Point defects in crystals that contain oxygen: outward shift of the neighbours and maximum shift of a host atom

This page collects calculated outward shift of the neighbours and maximum shift of a host atom for 8 point defects in crystals that contain oxygen. The calculations used rigid-ion Morse as implemented in LAMMPS.

```
crystal     crystal structure                                                                         defect  mean outward shift of neighbours (Å)  max. shift of a host atom (Å)
Sr3ZrTi2O9              P-3m1                                            Zr-on-Ti antisite, cell of 30 atoms                                  0.09                          0.103
Si3GeO8                  P2/m                              Ge-on-Si antisite (site 2 of 2), cell of 72 atoms                                  0.04                          0.045
MgZn2O3                  P3m1                              Mg-on-Zn antisite (site 3 of 4), cell of 36 atoms                                  0.02                          0.026
Mg3Zn5O8                   Pm                              Mg-on-Zn antisite (site 2 of 5), cell of 32 atoms                                  0.02                          0.026
MgZn4O5                   I-4                                            Mg-on-Zn antisite, cell of 30 atoms                                  0.02                          0.025
MgZn3O4                   R3m                                            Zn-on-Mg antisite, cell of 32 atoms                                 −0.02                          0.024
MgZnO2                   P3m1  Zn-on-Mg antisite, −1.5% biaxial strain in the (0001) plane, cell of 36 atoms                                 −0.02                          0.023
Mg2ZnO3                  C2/m   Zn-on-Mg antisite, −1% biaxial strain in the (11-20) plane, cell of 24 atoms                                 −0.01                          0.013
```

The Zr-on-Ti antisite in Sr3ZrTi2O9 has the largest maximum shift of a host atom, at 0.103 Å. The Zn-on-Mg antisite in Mg2ZnO3 has the smallest, at 0.013 Å. Sorting by maximum shift of a host atom roughly sorts by outward shift of the neighbours too: a larger maximum shift of a host atom mostly goes with a larger outward shift of the neighbours. The tendency does not hold for the Zn-on-Mg antisite in MgZn3O4 and the Zn-on-Mg antisite in Mg2ZnO3. With a maximum shift of a host atom of 0.024 Å against 0.013 Å, the Zn-on-Mg antisite in MgZn3O4 still has an outward shift of the neighbours of −0.02 Å, which is smaller than the −0.01 Å of the Zn-on-Mg antisite in Mg2ZnO3.